We calculated the minimum direct gaps of 9 crystals that contain antimony with WC, using PySCF 2.15.1. The results are shown in the table below. Before these calculations, the crystal structures had been relaxed with PBEsol. The mean atomic mass is not a result of the calculations. It follows directly from the chemical formula.

| crystal | mean atomic mass (u) | minimum direct gap (eV) |
|---|---|---|
| NbSbO4 (Cmmm) | 46 | 0.393 |
| LaIn2SbO6 (P-3m1) | 59 | 2.235 |
| AlSb (wurtzite) | 74 | 0.921 |
| Al3GaSb4 (Pm) | 80 | 0.470 |
| YNiSb (half-Heusler) | 90 | 1.297 |
| InAlSb2 (P3m1) | 96 | 0.455 |
| LuNiSb (half-Heusler) | 118 | 1.251 |
| Tl3SbS3 (R3m) | 119 | 1.086 |
| ScPtSb (half-Heusler) | 121 | 0.943 |

It is natural to ask whether the mean atomic mass and the minimum direct gap are linked. For the crystals in this table, there is no clear sign that they are. The minimum direct gap spans a range from 0.393 eV for NbSbO4 up to 2.235 eV for LaIn2SbO6. These are the smallest and largest values in the table.